For 7 crystals of space group Pm-3m we computed the bulk modulus, density and mean nearest-neighbour distance at the PBE level in the unnamed plane-wave code. The results are given in the following table. The mean atomic mass is not a calculated result. It follows directly from the formula.

| crystal | bulk modulus (GPa) | density (g/cm³) | mean nearest-neighbour distance (Å) | mean atomic mass (u) |
|---|---|---|---|---|
| La4MgIn3Ag8 | 62 | 7.8 | 3.125 | 111.71 |
| Li3TlTe3 | 27 | 4.6 | 3.013 | 86.86 |
| Ni2AuSn | 142 | 12.0 | 2.652 | 108.27 |
| TaNb3C4 | 307 | 9.4 | 2.242 | 63.46 |
| La4Se3S | 72 | 6.2 | 3.027 | 103.08 |
| ZnSn3Te4 | 42 | 6.3 | 3.134 | 116.49 |
| CdSn3Te4 | 42 | 6.4 | 3.167 | 122.37 |

As a rule of thumb for this table, the higher the density, the higher the bulk modulus, although the trend is not strict. For CdSn3Te4 against La4Se3S it works the other way: the higher density belongs to CdSn3Te4 (6.4 g/cm³ against 6.2 g/cm³), but the bulk modulus of CdSn3Te4 is lower (42 GPa against 72 GPa).

The 3 crystals that contain tellurium have a mean bulk modulus of 37 GPa, compared with 146 GPa for the others. The bulk modulus is highest for TaNb3C4 (307 GPa) and lowest for Li3TlTe3 (27 GPa).